## Crystals of two elements: band gaps

For 9 crystals of two elements, the band gaps were calculated with SCAN, using VASP. The results are collected in the table that follows. Relaxation of the crystal structures preceded these calculations and was carried out with r2SCAN+D3(BJ). Unlike the other columns, the mean atomic mass was not calculated but derived from each formula.

```
crystal  structure  band gap (eV)  mean atomic mass (u)
WSe2      P6_3/mmc            1.1                113.93
CrI2          P2_1            0.9                101.93
WS2       P6_3/mmc            1.2                 82.65
ZnBr2         R-3m            3.6                 75.06
InS       P6_3/mmc            1.2                 73.44
InS      rock salt            0.0                 73.44
MoO2      I4_1/amd            0.0                 42.65
PS2           C2/m            1.0                 31.70
SO2           Aea2            2.9                 21.35
```

No consistent connection between band gap and mean atomic mass can be read from these values.